The elastic constant C33 and longitudinal speed of sound of 10 crystals that contain phosphorus are shown below. They were computed with MACE 0.3.16 at the MACE-MPA-0 level.

```json
[
  {"crystal": "Sc2PN", "structure": "P4/mmm", "C33 (GPa)": 319, "longitudinal speed of sound (km/s)": 8.251},
  {"crystal": "AlB2PN2", "structure": "I-4m2", "C33 (GPa)": 237, "longitudinal speed of sound (km/s)": 9.306},
  {"crystal": "Al2GaP2N", "structure": "P3m1", "C33 (GPa)": 227, "longitudinal speed of sound (km/s)": 7.061},
  {"crystal": "InBPN", "structure": "P3m1", "C33 (GPa)": 190, "longitudinal speed of sound (km/s)": 5.064},
  {"crystal": "Al4Ga2As5P", "structure": "P3m1", "C33 (GPa)": 154, "longitudinal speed of sound (km/s)": 5.659},
  {"crystal": "BPO4", "structure": "I-4", "C33 (GPa)": 148, "longitudinal speed of sound (km/s)": 7.207},
  {"crystal": "AlGa2As2P", "structure": "P3m1", "C33 (GPa)": 141, "longitudinal speed of sound (km/s)": 5.492},
  {"crystal": "MnSnPN", "structure": "P3m1", "C33 (GPa)": 119, "longitudinal speed of sound (km/s)": 3.841},
  {"crystal": "GaIn2AsP2", "structure": "I-4m2", "C33 (GPa)": 95, "longitudinal speed of sound (km/s)": 4.639},
  {"crystal": "SrAg4P2", "structure": "R-3m", "C33 (GPa)": 91, "longitudinal speed of sound (km/s)": 3.667}
]
```

Among these crystals, the longitudinal speed of sound is highest for AlB2PN2 and lowest for SrAg4P2. The values are 9.306 km/s and 3.667 km/s. Crystals with a higher elastic constant C33 mostly have a higher longitudinal speed of sound as well. InBPN goes against this tendency when set beside BPO4. Its elastic constant C33 is higher (190 GPa against 148 GPa). Its longitudinal speed of sound is lower (5.064 km/s against 7.207 km/s).